For 17 crystals of space group P-43m, the densities were calculated in SevenNet with SevenNet-l3i5, and the table collects the results. The mean atomic mass needed no calculation beyond the formula.

| crystal | mean atomic mass (u) | density (g/cm³) |
|---|---|---|
| In4Sb3N | 105 | 5.64 |
| Zn3BeTe4 | 89 | 5.31 |
| Ge3Sn4C | 88 | 5.70 |
| Al3InSb4 | 85 | 4.48 |
| Al3GaSb4 | 80 | 4.40 |
| NbCu3Se4 | 75 | 5.35 |
| GeSn4C3 | 73 | 6.37 |
| Eu4Cl5F3 | 70 | 4.83 |
| Zn4Se3S | 66 | 4.84 |
| Zn4Se3O | 64 | 5.22 |
| Mn3BeSe4 | 61 | 4.25 |
| Na3TaS4 | 47 | 1.90 |
| Zn4S3O | 47 | 4.32 |
| Al3InP4 | 40 | 3.00 |
| MgZn3O4 | 36 | 4.78 |
| TiAl3N4 | 23 | 3.43 |
| Al3BN4 | 18 | 3.27 |

At the top of the range in density stood GeSn4C3 with 6.37 g/cm³, and at the bottom Na3TaS4 with 1.90 g/cm³. On the whole, the mean atomic mass rose with the density, though not in every case. One exception was Zn4Se3O: its density was higher than that of Al3GaSb4 (5.22 g/cm³ against 4.40 g/cm³), yet its mean atomic mass was lower (64 u against 80 u). With a volume per atom of 30.11 Å³ against 20.44 Å³, Al3GaSb4 ended up less dense than Zn4Se3O despite its heavier atoms.